Calculations with SevenNet-l3i5 in SevenNet gave the density and volume per atom of the 11 crystals that contain nitrogen in this table. Only the mean atomic mass is taken from the formula. The calculations do not supply it.

```json
[
  {"crystal": "In4As3N", "structure": "P-43m", "density (g/cm³)": 5.780, "volume per atom (Å³)": 25.07, "mean atomic mass (u)": 87.26},
  {"crystal": "Al2AsN", "structure": "Cm", "density (g/cm³)": 3.738, "volume per atom (Å³)": 15.87, "mean atomic mass (u)": 35.72},
  {"crystal": "NbNO", "structure": "I4_1md", "density (g/cm³)": 4.989, "volume per atom (Å³)": 13.64, "mean atomic mass (u)": 40.97},
  {"crystal": "Ta3Al3N8", "structure": "Pm", "density (g/cm³)": 6.422, "volume per atom (Å³)": 13.59, "mean atomic mass (u)": 52.56},
  {"crystal": "Sc2BN3", "structure": "P6_3mc", "density (g/cm³)": 3.353, "volume per atom (Å³)": 11.78, "mean atomic mass (u)": 23.79},
  {"crystal": "GaN", "structure": "P6_3/mmc", "density (g/cm³)": 6.135, "volume per atom (Å³)": 11.33, "mean atomic mass (u)": 41.87},
  {"crystal": "Ta3CN2", "structure": "Imm2", "density (g/cm³)": 14.485, "volume per atom (Å³)": 11.14, "mean atomic mass (u)": 97.15},
  {"crystal": "NbCr2WN2", "structure": "P4/nmm", "density (g/cm³)": 10.221, "volume per atom (Å³)": 11.07, "mean atomic mass (u)": 68.13},
  {"crystal": "ZrTiNb2N4", "structure": "P4mm", "density (g/cm³)": 7.179, "volume per atom (Å³)": 11.01, "mean atomic mass (u)": 47.62},
  {"crystal": "CrW3MoN5", "structure": "P3m1", "density (g/cm³)": 12.651, "volume per atom (Å³)": 10.10, "mean atomic mass (u)": 76.95},
  {"crystal": "HfTi2V2N5", "structure": "Immm", "density (g/cm³)": 7.508, "volume per atom (Å³)": 9.87, "mean atomic mass (u)": 44.61}
]
```

As a tendency, the volume per atom is smaller where the density is higher. Compare In4As3N and Sc2BN3: In4As3N has the higher density (5.780 g/cm³, 3.353 g/cm³), but the larger volume per atom (25.07 Å³, 11.78 Å³). Why is In4As3N denser than Sc2BN3 despite its larger volume per atom? Its atoms are heavier on average, 87.26 u against 23.79 u, and density is mean atomic mass divided by volume per atom. Of these, In4As3N has the largest volume per atom (25.07 Å³) and HfTi2V2N5 the smallest volume per atom (9.87 Å³).